Computed density of states near the Fermi level and Fermi velocity in crystals of two elements

For 15 crystals of two elements, the density of states near the Fermi level and Fermi velocity were calculated with PBE+D2, using Quantum ESPRESSO 7.5. The values are collected below. These values rest on structures relaxed earlier with PBEsol. The mean atomic mass is read off the formula, so it does not depend on the calculations.

```
crystal,DOS within 0.2 eV of the Fermi level (states/eV per atom),mean atomic mass (u),mean Fermi velocity (×10⁵ m/s)
NbN (NiAs type),0.2,53,4.707
Mg2Ag (I4/mmm),0.3,52,11.785
SiGe (NiAs type),0.4,50,11.054
Cu3Pd (Cu3Au type),0.4,74,6.976
NaCd (Pmmn),0.4,68,9.388
VZn3 (Cu3Au type),0.5,62,3.737
MnZn3 (Cu3Au type),0.5,63,4.969
CuO (P4_2/mmc),0.6,40,3.006
VNi3 (I4/mmm),0.7,57,2.757
Ti2Ag (I4/mmm),0.7,68,3.273
CoCu2 (CdI2 type),0.8,62,3.976
CoAg2 (CdI2 type),0.9,92,3.771
Ni3P (Cu3Au type),1.0,52,2.254
CrN (rock salt),1.2,33,2.225
CoRh (R-3m),1.4,81,3.640
```

The Fermi velocity ranges from 2.225 ×10⁵ m/s for CrN up to 11.785 ×10⁵ m/s for Mg2Ag. In most cases a crystal whose Fermi velocity is higher than another's has a density of states near the Fermi level that is lower. This does not hold for CoAg2 against CuO. With 3.771 ×10⁵ m/s its Fermi velocity is higher than the 3.006 ×10⁵ m/s of CuO, but its density of states near the Fermi level is higher: 0.9 states/eV per atom compared with 0.6 states/eV per atom. The tendency also breaks for SiGe and NbN. The Fermi velocity is higher for SiGe (11.054 ×10⁵ m/s) than for NbN (4.707 ×10⁵ m/s), yet the density of states near the Fermi level is higher for SiGe (0.4 states/eV per atom) than for NbN (0.2 states/eV per atom).